For 14 bismuth-doped crystals that contain germanium, the change in volume per atom, maximum gap near the Fermi level and distance to the site's neighbours were calculated in GPAW with PBEsol. The results are tabulated here.

| crystal | crystal structure | defect | change in volume (%) | max. gap near the Fermi level (eV) | mean distance to neighbours (Å) |
|---|---|---|---|---|---|
| Si2Ge3SnN8 | Pm | Bi-doped, cell of 28 atoms | 2.55 | 1.126 | 2.16 |
| Ge3TeSeS | P3m1 | Bi-doped, cell of 24 atoms | 2.52 | 0.216 | 2.77 |
| SiGe | Cm | Bi-doped, cell of 32 atoms | 1.90 | 0.239 | 2.67 |
| GeTe | R3m | Bi-doped, +1% biaxial strain in the (0001) plane, cell of 32 atoms | -0.71 | 0.243 | 2.95 |
| CsGeBr3 | R3m | Bi-doped, cell of 35 atoms | 0.99 | 0.375 | 2.85 |
| Si3Ge | P-4m2 | Bi-doped, cell of 32 atoms | 2.07 | 0.270 | 2.67 |
| SiGe2 | I-4m2 | Bi-doped, cell of 30 atoms | 2.34 | 0.390 | 2.70 |
| MgGeP2 | I-42d | Bi-doped, cell of 32 atoms | 2.64 | 0.530 | 2.67 |
| GeSnO4 | Cmmm | Bi-doped, cell of 24 atoms | 6.55 | 0.504 | 2.16 |
| Ca4SiGe | P4/mmm | Bi-doped, cell of 24 atoms | 1.61 | 0.409 | 3.25 |
| GeC | P6_3mc | Bi-doped, −2% biaxial strain in the (0001) plane, cell of 32 atoms | 1.86 | 0.957 | 2.18 |
| GeO2 | P4_2/mnm | Bi-doped, cell of 24 atoms | 7.48 | 0.227 | 2.13 |
| Si9Ge | I-4 | Bi-doped, cell of 40 atoms | 1.30 | 0.353 | 2.65 |
| GePbTeS | R3m | Bi-doped, cell of 28 atoms | -0.34 | 0.296 | 2.80 |

Where the distance to the site's neighbours is larger, the change in volume per atom is usually smaller. Bi-doped Ge3TeSeS runs against this: its distance to the site's neighbours is larger than that of Bi-doped Si9Ge (2.77 Å against 2.65 Å), yet its change in volume per atom is larger (2.52 % against 1.30 %). Of all entries, Bi-doped Ca4SiGe shows the largest distance to the site's neighbours (3.25 Å) and Bi-doped GeO2 the smallest distance to the site's neighbours (2.13 Å). The distance to the site's neighbours of Bi-doped GeSnO4 and of Bi-doped GeC is almost equal, 2.16 Å against 2.18 Å. The change in volume per atom is not: 6.55 % against 1.86 %.